## Computed minimum direct gaps of selected crystals that contain selenium

The minimum direct gaps of 6 crystals that contain selenium were calculated with sX-LDA, using VASP, and are collected in the table. Structural relaxation preceded the calculations and was carried out with PBEsol. The mean atomic mass requires no calculation, since it is fixed by the chemical formula.

| crystal | minimum direct gap (eV) | mean atomic mass (u) |
|---|---|---|
| ZnBe3Cd2Te3Se3 (P31m) | 2.087 | 78.08 |
| Zn4Te2SeS (Cm) | 1.665 | 78.47 |
| Pb4Te2SeS (Cm) | 1.093 | 149.38 |
| Cd4Te2SeS (Cm) | 1.026 | 101.98 |
| ZnSe (P6_3/mmc) | 0.850 | 72.18 |
| Au2HgSiTeSe3 (Cm) | 0.205 | 123.39 |

Within the present data, the minimum direct gap gives no clear indication of the mean atomic mass. ZnBe3Cd2Te3Se3 has the largest minimum direct gap in the table (2.087 eV), and Au2HgSiTeSe3 the smallest minimum direct gap (0.205 eV). For the 3 crystals that contain zinc, the minimum direct gap averages 1.534 eV. The other crystals average 0.775 eV.